**Computed estimated Vickers hardness and Poisson's ratio of crystals of space group Cm**

The table lists 13 crystals of space group Cm. For each, it gives the estimated Vickers hardness and Poisson's ratio. The values were calculated with MACE-MPA-0 in MACE.

| crystal | estimated Vickers hardness (GPa) | Poisson's ratio |
|---|---|---|
| Si4Ge3Sn2C | 4.3 | 0.314 |
| Al8In2Sb4AsP5 | 4.5 | 0.309 |
| Al2Ga3AsP4 | 6.4 | 0.286 |
| AlGa4Sb2As3 | 4.3 | 0.279 |
| Al8In2SbAs4P5 | 5.3 | 0.308 |
| Si3Ge3SnC | 3.7 | 0.326 |
| GaIn5As3P3 | 3.9 | 0.315 |
| Al2Ga2InP5 | 6.1 | 0.294 |
| Al4Ga4As5PN2 | 5.1 | 0.306 |
| Al2GaAsP2 | 6.3 | 0.295 |
| AlGa2In2Sb5 | 3.3 | 0.293 |
| GaB5Sb3As3 | 6.2 | 0.323 |
| Al2GaAs3 | 5.2 | 0.307 |

In these crystals, the estimated Vickers hardness did not follow the Poisson's ratio in any clear way. The Poisson's ratio ranged from 0.279 for AlGa4Sb2As3 to 0.326 for Si3Ge3SnC.